# Crystals of three elements compared by mean nearest-neighbour distance and density

Values for mean nearest-neighbour distance and density of 9 crystals of three elements come from PET-MAD-S 1.6 calculations run in UPET. Only the mean atomic mass is not a calculated value. It follows from the formula.

```
crystal	structure	mean nearest-neighbour distance (Å)	density (g/cm³)	mean atomic mass (u)
Nb2PtW	Amm2	2.749	13.9	141
HfSiO4	P-42_1m	1.829	7.5	45
Al2CuAg	Imm2	2.634	6.2	56
In2HgS4	spinel	2.576	5.7	80
ScNbO4	P-4m2	2.004	5.3	34
Al2Ga3N5	I-4m2	1.921	5.0	33
LaAl2Ge2	P-3m1	2.667	5.0	68
Y4PS3	Pm-3m	2.781	4.7	60
LiCuCl2	P4/mmm	2.545	3.6	35
```

A larger mean nearest-neighbour distance usually goes with a higher mean atomic mass. One exception is ScNbO4. Its mean nearest-neighbour distance is larger than that of HfSiO4 (2.004 Å vs 1.829 Å), but its mean atomic mass is lower (34 u vs 45 u). Y4PS3 tops the table in mean nearest-neighbour distance with 2.781 Å, while HfSiO4 sits at the bottom with 1.829 Å.